Table of volume per atom and bulk modulus for crystals of the CsCl type

We calculated the volume per atom and bulk modulus of 12 crystals of the CsCl type with CHGNet 0.3.0. The runs were done in the chgnet package. The table shows the results.

<table>
<tr><th>crystal</th><th>volume per atom (Å³)</th><th>bulk modulus (GPa)</th></tr>
<tr><td>AlIr</td><td>13.7</td><td>224.0</td></tr>
<tr><td>VFe</td><td>12.0</td><td>219.5</td></tr>
<tr><td>AlRu</td><td>13.5</td><td>201.6</td></tr>
<tr><td>VMn</td><td>11.9</td><td>192.6</td></tr>
<tr><td>AlCo</td><td>11.6</td><td>170.1</td></tr>
<tr><td>AlNi</td><td>12.0</td><td>159.2</td></tr>
<tr><td>AlRh</td><td>13.6</td><td>146.9</td></tr>
<tr><td>MnNi</td><td>12.4</td><td>143.4</td></tr>
<tr><td>HfCo</td><td>15.8</td><td>139.8</td></tr>
<tr><td>ZnAu</td><td>16.3</td><td>102.2</td></tr>
<tr><td>MnAu</td><td>16.7</td><td>100.3</td></tr>
<tr><td>YHg</td><td>26.0</td><td>59.6</td></tr>
</table>

The volume per atom and the bulk modulus tend to move in opposite directions. A larger volume per atom mostly goes with a lower bulk modulus. One exception is AlIr. It has a larger volume per atom than AlNi (13.7 Å³ against 12.0 Å³), but a higher bulk modulus (224.0 GPa against 159.2 GPa). The 5 crystals that contain aluminium have a mean bulk modulus of 180.4 GPa. The others have a mean of 136.8 GPa.